## Films that contain zinc: surface energy and mean nearest-neighbour distance

Below are the surface energy and mean nearest-neighbour distance of 11 films that contain zinc. The calculations used Stillinger-Weber as implemented in LAMMPS.

```json
[
  {"crystal": "ZnCdTeSe(11-20)", "crystal structure": "R3m", "film": "10.9 Å", "surface energy (J/m²)": 0.75, "mean nearest-neighbour distance (Å)": 2.55},
  {"crystal": "ZnCdSe2(010)", "crystal structure": "Pmc2_1", "film": "14.4 Å", "surface energy (J/m²)": 0.72, "mean nearest-neighbour distance (Å)": 2.50},
  {"crystal": "Zn2CdSe3(11-20)", "crystal structure": "P3m1", "film": "8.1 Å", "surface energy (J/m²)": 0.86, "mean nearest-neighbour distance (Å)": 2.48},
  {"crystal": "Zn3Te2S(010)", "crystal structure": "Cm", "film": "18.9 Å", "surface energy (J/m²)": 0.82, "mean nearest-neighbour distance (Å)": 2.47},
  {"crystal": "ZnSe(110)", "crystal structure": "zinc blende", "film": "18.3 Å", "surface energy (J/m²)": 0.95, "mean nearest-neighbour distance (Å)": 2.45},
  {"crystal": "ZnCdSeS(11-20)", "crystal structure": "R3m", "film": "6.0 Å", "surface energy (J/m²)": 0.87, "mean nearest-neighbour distance (Å)": 2.43},
  {"crystal": "ZnHgSeS(11-20)", "crystal structure": "P3m1", "film": "8.3 Å", "surface energy (J/m²)": 0.79, "mean nearest-neighbour distance (Å)": 2.43},
  {"crystal": "Zn5Se4S(11-20)", "crystal structure": "R3m", "film": "8.0 Å", "surface energy (J/m²)": 0.98, "mean nearest-neighbour distance (Å)": 2.42},
  {"crystal": "CdZnS2(11-20)", "crystal structure": "R3m", "film": "7.9 Å", "surface energy (J/m²)": 1.01, "mean nearest-neighbour distance (Å)": 2.39},
  {"crystal": "Zn2SeS(010)", "crystal structure": "Pmc2_1", "film": "13.7 Å", "surface energy (J/m²)": 0.86, "mean nearest-neighbour distance (Å)": 2.38},
  {"crystal": "Zn3SeS2(11-20)", "crystal structure": "P3m1", "film": "7.7 Å", "surface energy (J/m²)": 1.09, "mean nearest-neighbour distance (Å)": 2.36}
]
```

The surface energy and the mean nearest-neighbour distance tend to move in opposite directions: a higher surface energy usually comes with a smaller mean nearest-neighbour distance. Zn2CdSe3(11-20) and ZnHgSeS(11-20) run counter to this tendency. The surface energy of Zn2CdSe3(11-20) (0.86 J/m²) exceeds that of ZnHgSeS(11-20) (0.79 J/m²), whereas the mean nearest-neighbour distance of Zn2CdSe3(11-20) (2.48 Å) is larger than that of ZnHgSeS(11-20) (2.43 Å). Also compare ZnSe(110) with Zn2SeS(010). Although the surface energy of ZnSe(110) is higher (0.95 J/m² versus 0.86 J/m²), its mean nearest-neighbour distance is larger (2.45 Å versus 2.38 Å). The surface energy ranges from 0.72 J/m² for ZnCdSe2(010) to 1.09 J/m² for Zn3SeS2(11-20).